### Films with (311) faces compared by work function and surface energy

Using r2SCAN in GPAW, we obtained the work function and surface energy of 8 films with (311) faces. The table shows them.

<table>
<tr><th>crystal</th><th>crystal structure</th><th>film</th><th>work function (eV)</th><th>surface energy (J/m²)</th></tr>
<tr><td>SrB6(311)</td><td>Pm-3m</td><td>3.8 Å</td><td>3.7</td><td>2.17</td></tr>
<tr><td>Mg(311)</td><td>fcc</td><td>9.5 Å</td><td>3.7</td><td>0.80</td></tr>
<tr><td>Mg2Ge(311)</td><td>antifluorite</td><td>13.4 Å</td><td>3.9</td><td>1.30</td></tr>
<tr><td>Ta(311)</td><td>bcc</td><td>3.5 Å</td><td>4.0</td><td>2.85</td></tr>
<tr><td>Al2Pd(311)</td><td>antifluorite</td><td>7.1 Å</td><td>4.5</td><td>1.65</td></tr>
<tr><td>Ni3Ge(311)</td><td>Cu3Au type</td><td>4.3 Å</td><td>4.8</td><td>2.04</td></tr>
<tr><td>Cu3Pt(311)</td><td>Cu3Au type</td><td>6.6 Å</td><td>4.8</td><td>1.91</td></tr>
<tr><td>InPt3(311)</td><td>Cu3Au type</td><td>4.8 Å</td><td>4.8</td><td>1.67</td></tr>
</table>

Surface energy and work function vary without a clear pattern across the table. Ta(311) has the highest surface energy, 2.85 J/m². Mg(311) has the lowest surface energy, 0.80 J/m².